For 12 gallium-doped crystals the calculated density of states near the Fermi level and substitution energy are given below. The calculations used r2SCAN and were run in the unnamed code.

| crystal | crystal structure | defect | DOS within 0.4 eV of the Fermi level (states/eV per atom) | substitution energy (eV) |
|---|---|---|---|---|
| MoSiC | I4mm | Ga-doped, cell of 27 atoms | 0.509 | -2.2 |
| CdO | rock salt | Ga-doped, cell of 32 atoms | 0.037 | -1.0 |
| ScPd6Sb | P4/mmm | Ga-doped, cell of 32 atoms | 0.409 | -0.5 |
| ThCoSn | P-62m | Ga-doped, cell of 27 atoms | 0.450 | -0.1 |
| Cr3Ge2 | P-6m2 | Ga-doped, cell of 30 atoms | 0.671 | 0.1 |
| Zn2CdSb2P4 | P-42m | Ga-doped, cell of 36 atoms | 0.222 | 0.2 |
| TiTaSi4 | F222 | Ga-doped, cell of 36 atoms | 0.250 | 0.3 |
| FeSi | CsCl type | Ga-doped, cell of 32 atoms | 0.155 | 0.5 |
| ThRh2Si2 | I4/mmm | Ga-doped, cell of 25 atoms | 0.508 | 0.6 |
| Co3NiSi8 | Pmmm | Ga-doped, cell of 24 atoms | 0.278 | 0.7 |
| NiIr2RuSi8 | Cmmm | Ga-doped, cell of 24 atoms | 0.259 | 2.6 |
| NbN | NiAs type | Ga-doped, cell of 48 atoms | 0.238 | 4.1 |

Sorting by density of states near the Fermi level does not bring the substitution energies into any recognisable order.

For the defect energies, the defects are neutral and the pure elements serve as the source and sink of atoms.